Crystals that contain cobalt, calculated volume per atom, net spin moment per atom outside the frozen 4f shells and formation energy

The table lists volume per atom, net spin moment per atom outside the frozen 4f shells and formation energy for 8 crystals that contain cobalt, calculated with PBE in VASP 6.6.1.

| crystal | structure | volume per atom (Å³) | net moment per atom, without frozen 4f (μB) | formation energy (eV/atom) |
|---|---|---|---|---|
| Dy2Ga9Co3 | Cmcm | 15.85 | 0.000 | -0.481 |
| Tm2Ga9Co2Ru | Cmcm | 16.02 | 0.000 | -0.479 |
| TmCo2Si | Pnma | 14.51 | 0.001 | -0.547 |
| Dy2Co3Si5 | C2/c | 14.79 | 0.034 | -0.776 |
| TbCo2Ge | Pnma | 15.88 | 0.291 | -0.373 |
| ErInCo2Ni3 | Pnma | 14.25 | 0.449 | -0.257 |
| Ho3Co8Sn4 | P6_3mc | 16.90 | 0.480 | -0.301 |
| Ho5Fe6Co15C4 | P6/mmm | 12.50 | 0.835 | -0.145 |

On the whole, formation energy follows net spin moment per atom outside the frozen 4f shells: the larger the net spin moment per atom outside the frozen 4f shells, the higher the formation energy, with exceptions. Dy2Co3Si5 and Tm2Ga9Co2Ru go against this: Dy2Co3Si5 has the larger net spin moment per atom outside the frozen 4f shells (0.034 μB against 0.000 μB) but the lower formation energy (-0.776 eV/atom against -0.479 eV/atom). Volumes from PBE are usually slightly too large, which makes densities slightly too low.